## Table of band gaps for crystals that contain chlorine

Calculations with revPBE+D3(BJ) in Quantum ESPRESSO yield the band gaps of the 10 crystals that contain chlorine in the table. All structures used here had previously been relaxed with PBE+D3(BJ). The column of mean atomic mass is derived from the formula rather than calculated.

```
crystal     structure  mean atomic mass (u)  band gap (eV)
MgCl2            R-3m                 31.74            5.8
MgCdCl4          C2/m                 46.42            4.1
CaMgCd2Cl8     P2_1/m                 47.73            4.0
CaMgCd2Cl8       P2/m                 47.73            4.0
CaCdCl4          C2/m                 49.05            3.9
CdCl2            R-3m                 61.10            3.6
GaAuCl4          C2/m                 68.08            1.1
BiClO          P4/nmm                 86.81            2.7
AgSbI2Cl2        P3m1                 92.39            0.0
AuSbI2Cl2        P3m1                107.24            0.0
```

Among the crystals, 4 contain magnesium. Their mean band gap is 4.5 eV, that of the others 1.9 eV. On the whole, the mean atomic mass falls as the band gap rises, though not in every case. The tendency does not hold for BiClO and GaAuCl4: the band gap of BiClO is larger (2.7 eV against 1.1 eV), but its mean atomic mass, 86.81 u, is higher than that of GaAuCl4, 68.08 u.

As is usual for revPBE+D3(BJ), the calculated band gaps tend to be smaller than measured ones. Some of these crystals exist only on paper, and calculations of this kind cannot show whether all of them can be made.